Calculations with PET-MAD-S 1.6+D3(BJ) in UPET 0.3.1 gave the mean nearest-neighbour distance and density listed here. The table holds 7 crystals of two elements. Mean atomic mass comes from the formula alone. No calculation is needed.

| crystal | structure | mean atomic mass (u) | mean nearest-neighbour distance (Å) | density (g/cm³) |
|---|---|---|---|---|
| CdTe | P3_121 | 120 | 2.8499 | 6.489 |
| PbS2 | P4_2/nmc | 90 | 2.5370 | 5.686 |
| SnS2 | P4_2/nmc | 61 | 2.4129 | 3.950 |
| InN | zinc blende | 64 | 2.1570 | 6.923 |
| TiC | zinc blende | 30 | 2.0337 | 3.839 |
| Ta3N5 | Cmcm | 77 | 1.9864 | 10.045 |
| BiF5 | P6_3/mmc | 51 | 1.9722 | 4.858 |

The mean nearest-neighbour distance ranges from 1.9722 Å for BiF5 to 2.8499 Å for CdTe. There is a tendency here. A higher mean atomic mass mostly means a larger mean nearest-neighbour distance. Compare Ta3N5 with SnS2. Ta3N5 has the higher mean atomic mass: 77 u against 61 u. Its mean nearest-neighbour distance is smaller, though: 1.9864 Å against 2.4129 Å.